# Values of distance to the site's neighbours and maximum gap near the Fermi level for point defects in crystals that contain selenium

Here 6 point defects in crystals that contain selenium are listed with distance to the site's neighbours and maximum gap near the Fermi level. These values were calculated in VASP with SCAN.

```
crystal,crystal structure,defect,mean distance to neighbours (Å),max. gap near the Fermi level (eV)
Sb2Se3,–,"16.7% As, sheet",2.687,0.785
Pb5Se4S,Immm,25% P,2.936,0.246
BeSe,zinc blende,"Sb-doped, cell of 54 atoms",2.385,2.179
GeSnSb2Te3Se2,Cm,25% Pb,3.101,0.304
MoSeS,–,"25% Bi, sheet",2.723,0.270
Pb2SeS,R-3m,"Bi-doped, +1.5% biaxial strain in the (0001) plane, cell of 28 atoms",2.927,0.547
```

The maximum gap near the Fermi level is largest for Sb-doped BeSe (2.179 eV). It is smallest for Pb5Se4S with 25% P (0.246 eV). A larger distance to the site's neighbours mostly goes with a smaller maximum gap near the Fermi level. This is a tendency, not a strict rule.

Compare GeSnSb2Te3Se2 with 25% Pb with Pb5Se4S with 25% P. The distance to the site's neighbours of GeSnSb2Te3Se2 with 25% Pb is larger: 3.101 Å against 2.936 Å. The maximum gap near the Fermi level of GeSnSb2Te3Se2 with 25% Pb is larger: 0.304 eV against 0.246 eV. In the table, 3 crystals contain sulfur. Their mean maximum gap near the Fermi level is 0.354 eV, against 1.089 eV for the rest.